Change in volume per atom and distance to the site's neighbours calculated for point defects in crystals that contain selenium

The table below lists the change in volume per atom and distance to the site's neighbours of 6 point defects in crystals that contain selenium, all calculated with rev-vdW-DF2 in VASP.

```
crystal,crystal structure,defect,change in volume (%),mean distance to neighbours (Å)
Sb4Te5Se,C2/m,12.5% Si,-2.40,2.928
Sb2Te2Se,Cm,25% Si,-5.27,2.832
MoTeSe,P6_3mc,12.5% Sb,-1.34,2.772
HfPtSe4,P-3m1,25% Sb,3.40,2.655
Zr2HfSe6,P-31m,"Ti-doped, cell of 27 atoms",-1.47,2.597
TaWSe4,P-6m2,"2.78% As, +0.5% biaxial strain in the (0001) plane",-0.79,2.560
```

The distance to the site's neighbours and the change in volume per atom mostly ran in opposite directions: crystals with a larger distance to the site's neighbours generally showed a smaller change in volume per atom. The tendency did not hold for Sb4Te5Se with 12.5% Si and Sb2Te2Se with 25% Si. Although the distance to the site's neighbours of Sb4Te5Se with 12.5% Si was larger (2.928 Å, compared with 2.832 Å), its change in volume per atom came out larger (−2.40 %, compared with −5.27 %).